The table lists the gap between filled and empty levels and substitution energy of 7 sulfur-doped crystals, calculated with PBE+D3(BJ) in Quantum ESPRESSO.

| crystal | crystal structure | defect | gap between filled and empty levels (eV) | substitution energy (eV) |
|---|---|---|---|---|
| SnPb2I4Br2 | P3m1 | S-doped, cell of 36 atoms | 0.0 | 2.240 |
| Sb3TeSe2 | P-3m1 | S-doped, cell of 48 atoms | 0.1 | -0.205 |
| Bi2TeSe | P3m1 | S-doped, cell of 36 atoms | 0.1 | -0.287 |
| BiSbTe2Se | R3m | S-doped, cell of 35 atoms | 0.2 | -0.120 |
| SbOF | Pnma | S-doped, cell of 24 atoms | 0.2 | 4.331 |
| GaSe | R3m | S-doped, cell of 28 atoms | 0.8 | -0.320 |
| BiSbSe2Br2 | P2_1/m | S-doped, cell of 24 atoms | 1.3 | -0.202 |

No crystal here exceeds S-doped BiSbSe2Br2 in gap between filled and empty levels, and none falls below S-doped SnPb2I4Br2. In this table, the substitution energy and the gap between filled and empty levels are not related in any clear way. Although the substitution energy of S-doped Sb3TeSe2 (-0.205 eV) is close to that of S-doped BiSbSe2Br2 (-0.202 eV), their gaps between filled and empty levels differ clearly, at 0.1 eV and 1.3 eV. The 3 crystals that contain tellurium have a mean gap between filled and empty levels of 0.1 eV, the others one of 0.6 eV. The defect energies apply to neutral defects, with atoms exchanged with the pure elements.